Calculated density, elastic constant C13 and elastic constant C11 of crystals of three elements

Values of density, elastic constant C13 and elastic constant C11 are given for 7 crystals of three elements. They were obtained from PET-MAD-S 1.6 calculations run in UPET 0.3.1.

\begin{tabular}{lrrrr}
\hline
crystal & structure & density (g/cm³) & C13 (GPa) & C11 (GPa) \\
\hline
Al4Cu3Pt & P4/mmm & 7.6 & 117.63 & 120 \\
ScAgS2 & P-42\_1m & 4.6 & 50.01 & 114 \\
NaAlAg3 & P6/mmm & 6.4 & 36.39 & 108 \\
GaAlSb2 & P3m1 & 4.8 & 22.21 & 94 \\
Mg5TeS4 & I-4m2 & 2.5 & 45.61 & 87 \\
Mg2TeS & P3m1 & 3.1 & 29.83 & 68 \\
Cs2IF & P4/mbm & 4.2 & 5.76 & 20 \\
\hline
\end{tabular}

The elastic constant C13 is highest for Al4Cu3Pt and lowest for Cs2IF, at 117.63 GPa and 5.76 GPa respectively. Crystals with a higher elastic constant C13 tend to have a higher elastic constant C11. Counter to this, Mg5TeS4 combines a higher elastic constant C13 than NaAlAg3 (45.61 GPa against 36.39 GPa) with a lower elastic constant C11 (87 GPa against 108 GPa).